# Values of formation energy, volume per atom and band gap for a set of crystals that contain lithium

All values in the table come from r2SCAN calculations in VASP 6.6.1, and they cover the formation energy, volume per atom and band gap of 10 crystals that contain lithium.

\begin{tabular}{lrrr}
\hline
crystal & formation energy (eV/atom) & volume per atom (Å³) & band gap (eV) \\
\hline
LiSbO3 (R-3) & -1.9004 & 11.2 & 3.756 \\
Li2TiWO6 (P4/mmm) & -2.5580 & 11.3 & 0.599 \\
Li3NbO4 (Pnma) & -2.6668 & 11.5 & 5.851 \\
LiCdH2 (P4/mmm) & 0.0755 & 11.9 & 0.000 \\
LiHgO (P4/mmm) & -0.9577 & 13.4 & 0.000 \\
Li6Br3N (P-3m1) & -1.3117 & 16.1 & 2.579 \\
LiMgPdSn (F-43m) & -0.6100 & 16.8 & 0.000 \\
LiFeSb (P4/nmm) & -0.2671 & 17.8 & 0.000 \\
LiInAuSn (F-43m) & -0.1960 & 20.4 & 0.000 \\
LiAsSe2 (R-3m) & -0.5842 & 20.5 & 1.115 \\
\hline
\end{tabular}

The 4 crystals that contain oxygen have a mean band gap of 2.551 eV, and the others one of 0.616 eV. There is a tendency for a higher formation energy to come with a smaller band gap. Li6Br3N doesn't follow this. Its formation energy is higher than that of Li2TiWO6 (-1.3117 eV/atom against -2.5580 eV/atom), yet its band gap, 2.579 eV, is larger than the 0.599 eV of Li2TiWO6.